## Calculated minimum direct gap and electron affinity for films with (0001) faces that contain oxygen

For 8 films with (0001) faces that contain oxygen, the table gives the minimum direct gap and electron affinity as calculated with PBE0@PBE using GPAW. Relaxation of the crystal structures was done first, with PBEsol.

```
crystal	crystal structure	film	minimum direct gap (eV)	electron affinity (eV)
Rh2O3(0001)	R-3c	9.2 Å	2.5	4.0
In2O3(0001)	R-3c	7.3 Å	3.7	4.6
GaInO3(0001)	R-3	18.8 Å	4.0	3.8
Y2O3(0001)	R-3c	5.0 Å	4.6	0.8
Ga2O3(0001)	R-3c	9.0 Å	5.5	3.2
AlGaO3(0001)	R-3	8.8 Å	6.3	2.1
Al3GaO6(0001)	–	9 Å, Ga at the surface	6.5	1.6
CO2(0001)	P3_121	4.6 Å	8.6	2.5
```

The electron affinity mostly falls as the minimum direct gap rises across the table. One exception is CO2(0001). It has a larger minimum direct gap than Y2O3(0001), 8.6 eV against 4.6 eV, but a larger electron affinity, 2.5 eV against 0.8 eV. The electron affinity ranges from 0.8 eV for Y2O3(0001) to 4.6 eV for In2O3(0001).